**Crystals of space group Pm that contain sulfur: volume per atom and shear modulus**

For 9 crystals of space group Pm that contain sulfur, I calculated the volume per atom and shear modulus with SevenNet-0 in SevenNet. The results are in the table below.

```
crystal        volume per atom (Å³)  shear modulus (GPa)
Cd4Hg4SeS7                     27.1                   13
Zr2Sn2Te3SeS4                  28.1                   10
Hg4Se3S                        29.9                    9
MgZn4Hg3S8                     23.0                   20
Mg3Zn2CdS6                     22.6                   23
ZnBe3SO3                       10.1                   57
Cd2SeSO8                       13.7                   20
Cd4Te2SeS                      32.1                   10
Mg4Te2SeS                      29.4                   16
```

The shear modulus and the volume per atom tend to move in opposite directions: crystals with a higher shear modulus mostly show a smaller volume per atom. For Mg3Zn2CdS6 and Cd2SeSO8 the tendency is reversed. The shear modulus is 23 GPa for Mg3Zn2CdS6 and 20 GPa for Cd2SeSO8, while the volume per atom is 22.6 Å³ and 13.7 Å³, so that the volume per atom of Mg3Zn2CdS6 is larger despite its higher shear modulus. The mean volume per atom is 29.9 Å³ for the 3 crystals that contain tellurium, against 21.1 Å³ for the rest. At 32.1 Å³, the volume per atom of Cd4Te2SeS is the largest in the table. That of ZnBe3SO3, at 10.1 Å³, is the smallest.